Films that contain aluminium: electron affinity, ionisation energy and minimum direct gap

This table covers 10 films that contain aluminium. For each crystal it gives the electron affinity, ionisation energy and minimum direct gap. The values come from calculations with r2SCAN, run in the unnamed plane-wave code. The geometries come from an earlier relaxation with PBEsol, a separate method.

| crystal | crystal structure | film | electron affinity (eV) | ionisation energy (eV) | minimum direct gap (eV) |
|---|---|---|---|---|---|
| AlGaInAs3(110) | C222_1 | 11.0 Å | 4.22 | 4.68 | 0.482 |
| AlGaIn2Sb4(11-20) | P3m1 | 11.2 Å | 3.81 | 4.93 | 1.204 |
| Al3InAs4(010) | Cm | 6.1 Å | 4.38 | 5.60 | 1.246 |
| AlGaAg2As2I2(100) | C2 | 12.3 Å | 4.03 | 5.21 | 1.250 |
| Ga3AlAs4(11-20) | R3m | 10.0 Å | 4.27 | 5.27 | 1.389 |
| GaAlAs2(11-20) | R3m | 18.0 Å | 4.19 | 5.38 | 1.495 |
| AlGa4InAs2P4(010) | Cm | 11.9 Å | 4.35 | 5.44 | 1.678 |
| Al3Ga2SbAs4(11-20) | R3m | 4.1 Å | 3.66 | 5.59 | 2.051 |
| AlAuTe2(11-20) | P3m1 | 4.4 Å | 3.52 | 5.72 | 2.405 |
| Al2GaInP4(11-20) | R3m | 3.9 Å | 3.67 | 6.01 | 2.491 |

In most cases, the crystal with the higher ionisation energy also has the larger minimum direct gap. Al3InAs4(010) and GaAlAs2(11-20) form an exception. Al3InAs4(010) has the higher ionisation energy of the two, with 5.60 eV against 5.38 eV. Its minimum direct gap, however, is smaller, with 1.246 eV against 1.495 eV. Of the crystals in the table, 7 contain arsenic. For these, the minimum direct gap averages 1.370 eV. For the rest, it averages 2.033 eV. Al2GaInP4(11-20) has the largest minimum direct gap in the table, at 2.491 eV. AlGaInAs3(110) has the smallest, at 0.482 eV.